# Single layers: band gap, mean nearest-neighbour distance and energy above the bulk

The data cover 7 single layers. Their band gap, mean nearest-neighbour distance and energy above the bulk were computed in Quantum ESPRESSO 7.5 at the PBE+D2 level.

<table>
<tr><th>crystal</th><th>band gap (eV)</th><th>mean nearest-neighbour distance (Å)</th><th>energy above the bulk (J/m²)</th></tr>
<tr><td>MoTe2</td><td>1.11</td><td>2.736</td><td>0.502</td></tr>
<tr><td>MoTeSe</td><td>1.32</td><td>2.611</td><td>0.456</td></tr>
<tr><td>MoSe2</td><td>1.45</td><td>2.540</td><td>0.384</td></tr>
<tr><td>NiO2</td><td>1.18</td><td>1.879</td><td>0.352</td></tr>
<tr><td>C</td><td>0.00</td><td>1.424</td><td>0.334</td></tr>
<tr><td>MoS2</td><td>1.59</td><td>2.414</td><td>0.282</td></tr>
<tr><td>As2O3</td><td>3.92</td><td>1.820</td><td>0.200</td></tr>
</table>

The largest mean nearest-neighbour distance in the table belongs to MoTe2, at 2.736 Å. The smallest belongs to C, at 1.424 Å. A larger mean nearest-neighbour distance tends to go with a higher energy above the bulk. The rule does not hold for every pair. MoS2 and NiO2 form an exception. The mean nearest-neighbour distance of MoS2 is 2.414 Å, against 1.879 Å for NiO2. The energy above the bulk of MoS2 is 0.282 J/m², which is lower than the 0.352 J/m² of NiO2.